We calculated the volume per atom, band gap on the k-point mesh and net spin moment per atom of 9 crystals that contain magnesium. The method was PBE+U. The calculations ran in VASP. Gaps under 0.1 eV are given as zero.

```
crystal      structure  volume per atom (Å³)  gap on the k-point mesh (eV)  net moment per atom (μB)
Mg2MnRuO6       P2_1/c                 10.30                           0.0                      0.11
Ca2MgMn2O7      I4/mmm                 11.18                           0.8                      0.00
Mg2CrP2O9         Iba2                 13.26                           0.9                      0.14
Mg6MnCoO8       P4/mmm                  9.88                           0.9                      0.12
Mg4V6O13            C2                 10.83                           1.1                      0.00
MgMnSnO4          Imma                 12.47                           1.5                      0.00
K2MgVF7           Imma                 14.99                           2.6                      0.18
MgMnW2O8          C2/m                 14.76                           3.5                      0.42
Rb4MgMn3F12      Im-3m                 15.50                           3.8                      0.25
```

No crystal in the table has a volume per atom above that of Rb4MgMn3F12, which is 15.50 Å³. No crystal has one below that of Mg6MnCoO8, which is 9.88 Å³. As a rule, a larger volume per atom goes with a larger band gap on the k-point mesh in this table. An exception is Ca2MgMn2O7. Its volume per atom of 11.18 Å³ is larger than the 9.88 Å³ of Mg6MnCoO8. Its band gap on the k-point mesh of 0.8 eV is smaller than the 0.9 eV of Mg6MnCoO8.